Computed density of states near the Fermi level and work function for a set of films that contain carbon

Calculated values of density of states near the Fermi level and work function are given for 11 films that contain carbon. All calculations were carried out in CP2K at the PBEsol level. These calculations were performed on structures that had already been relaxed at the r2SCAN level.

```
crystal	crystal structure	film	DOS within 0.2 eV of the Fermi level (states/eV per atom)	work function (eV)
MoSiC2(11-20)	R3m	9.3 Å	0.45	4.600
Ta2MoCN2(010)	Amm2	18.2 Å	0.36	4.547
NbSiC2(11-20)	R3m	4.8 Å	0.27	4.340
HfTiC(010)	Cmmm	11.5 Å	0.69	3.524
TaC(110)	zinc blende	10.2 Å	0.40	4.098
Hf4CN3(010)	C2/m	6.4 Å	0.47	3.464
Si2GeSnC2(100)	I-4m2	6.9 Å	0.24	4.715
Ta2NbCN2(010)	Amm2	13.7 Å	0.39	4.649
HfTaC2(11-20)	R-3m	8.0 Å	0.27	3.815
ZrHf2CN(11-20)	R3m	9.7 Å	0.70	3.343
Ti2WMoC4(010)	C2/m	6.1 Å	0.48	4.292
```

The density of states near the Fermi level and the work function largely run in opposite directions: the larger the work function, the lower the density of states near the Fermi level in most cases. Against this tendency, the density of states near the Fermi level of MoSiC2(11-20) (0.45 states/eV per atom) is higher than that of HfTaC2(11-20) (0.27 states/eV per atom), even though the work function of MoSiC2(11-20) (4.600 eV) is larger than that of HfTaC2(11-20) (3.815 eV). A further exception is found for Ta2NbCN2(010) and NbSiC2(11-20): the work function of Ta2NbCN2(010) is larger (4.649 eV against 4.340 eV), yet its density of states near the Fermi level is higher (0.39 states/eV per atom against 0.27 states/eV per atom). The work function of NbSiC2(11-20) is 4.340 eV and that of Ti2WMoC4(010) is 4.292 eV, so the two are close in this respect. Their density of states near the Fermi level, however, is 0.27 states/eV per atom and 0.48 states/eV per atom respectively.